### Calculated net spin moment per atom and band gap for crystals of space group Cm

We look at 6 crystals of space group Cm. Their net spin moment per atom and band gap were calculated with PBE. The code was CP2K. The crystal structures were relaxed beforehand with PBEsol. Note on the mass column: it is taken from the formula, not from the calculations.

| crystal | net moment per atom (μB) | band gap (eV) | mean atomic mass (u) |
|---|---|---|---|
| Mn2ZnCdTe4 | 1.250 | 0.316 | 99.76 |
| MnZnTeSe | 0.000 | 0.000 | 81.72 |
| Sc2FeBiO6 | 0.500 | 1.280 | 45.07 |
| Ti2VWO8 | 0.196 | 0.000 | 38.21 |
| TiNb2VO8 | 0.175 | 0.000 | 34.38 |
| NbVMn2O7 | 0.909 | 0.478 | 33.25 |

Crystals with a larger band gap mostly have a larger net spin moment per atom as well. Sc2FeBiO6 and Mn2ZnCdTe4 are one exception. The band gap of Sc2FeBiO6 is larger (1.280 eV against 0.316 eV). But its net spin moment per atom is smaller (0.500 μB against 1.250 μB).